**Data for crystals that contain selenium: calculated formation energy and volume per atom**

The following data cover 11 crystals that contain selenium. For each, the table gives the formation energy and volume per atom, calculated with r2SCAN+D3(BJ) in VASP. Whether all of these crystals can be prepared is not something these calculations can answer. Some are known only from calculations.

| crystal | formation energy (eV/atom) | volume per atom (Å³) |
|---|---|---|
| Hf2ReWSe3S5 (Pm) | -1.0416 | 20.7 |
| Hf2TiTe2Se4 (P3m1) | -1.2499 | 25.9 |
| WMo2Se3S3 (Cm) | -0.8624 | 19.3 |
| Mo4Te3Se5 (Pm) | -0.5698 | 22.4 |
| ZrHf2Te2Se4 (C2/m) | -1.3702 | 27.4 |
| Ti4Te5Se3 (Pm) | -1.0023 | 25.7 |
| WMo3Se4S4 (Cm) | -0.8781 | 19.3 |
| Hf3TeSe5 (P3m1) | -1.4620 | 26.0 |
| Pt3MoTe2Se6 (Pmm2) | -0.1278 | 22.0 |
| TaNbW2Se8 (Pmm2) | -0.7716 | 21.3 |
| Bi6Te3Se4S2 (C2/m) | -0.3452 | 30.3 |

A mean volume per atom of 25.7 Å³ is found for the 7 crystals that contain tellurium, against 20.1 Å³ for all other crystals in the table. Sorting the table by the formation energy leaves the volume per atom without any clear pattern.